We calculated band gaps for 11 crystals of three elements. The method was mBJ. The program was VASP. The results are listed below. The structures used here come from an earlier relaxation with r2SCAN. Unlike the other columns, the mean atomic mass needs no calculation. It is fixed by the formula.

| crystal | band gap (eV) | mean atomic mass (u) |
|---|---|---|
| Ca5CdO6 (P2/m) | 4.94 | 34.07 |
| Y2AlN3 (C2/m) | 1.56 | 41.14 |
| HfSiO4 (P-3m1) | 6.78 | 45.10 |
| Ga2InP3 (Imm2) | 2.25 | 57.86 |
| Al4Sb3P (Pmm2) | 1.26 | 63.02 |
| Zn5TeSe4 (I-4m2) | 2.40 | 77.04 |
| Cd3SeS2 (R3) | 2.34 | 80.05 |
| AlIn2As3 (Imm2) | 1.18 | 80.23 |
| Cd3TeSe2 (P6_3mc) | 1.37 | 103.80 |
| Cs4TeSe5 (Cm) | 1.46 | 105.41 |
| Pb2SeS (R-3m) | 1.07 | 131.36 |

The band gap ranges from 1.07 eV for Pb2SeS to 6.78 eV for HfSiO4. Where the band gap is larger, the mean atomic mass is usually lower. Compare Zn5TeSe4 with Y2AlN3. The band gap of Zn5TeSe4, 2.40 eV, is larger than the 1.56 eV of Y2AlN3. The mean atomic mass of Zn5TeSe4, 77.04 u, is higher than the 41.14 u of Y2AlN3. This goes against the tendency.